# Computed mean nearest-neighbour distance and band gap for films that contain bromine

The following table summarizes the mean nearest-neighbour distance and band gap calculated for 11 films that contain bromine, where every calculation used PBEsol in GPAW.

| crystal | crystal structure | film | mean nearest-neighbour distance (Å) | band gap (eV) |
|---|---|---|---|---|
| Cs2Ag5Br7(110) | – | 14 Å, Cs at the surface | 2.899 | 0.00 |
| Ge4Br(111) | – | 13 Å, H-capped, Br at the surface | 2.402 | 0.19 |
| Si2Ge2Br(010) | – | 13 Å, H-capped, Br at the surface | 2.333 | 0.22 |
| Ca2BrN(11-20) | R-3m | 5.5 Å | 2.457 | 0.60 |
| LiAg2Br3(100) | Cmmm | 8.4 Å | 2.757 | 0.86 |
| RbAg2Br3(001) | – | 10 Å, Ag at the surface | 2.921 | 1.32 |
| In2IBr(010) | Amm2 | 4.6 Å | 3.010 | 1.82 |
| MgSn2Br6(10-10) | P-31m | 6.2 Å | 2.694 | 2.31 |
| Cs3I2Br(100) | Cmmm | 15.7 Å | 3.761 | 3.37 |
| Cs5Br4Cl(100) | I4/m | 5.6 Å | 3.418 | 4.15 |
| RbBr(001) | rock salt | 6.8 Å | 3.374 | 4.34 |

In general, a larger mean nearest-neighbour distance goes along with a larger band gap in this set. For Cs2Ag5Br7(110) and Ca2BrN(11-20) the tendency does not hold. With 2.899 Å, the mean nearest-neighbour distance of Cs2Ag5Br7(110) is larger than the 2.457 Å of Ca2BrN(11-20), yet its band gap, 0.00 eV, is smaller than 0.60 eV.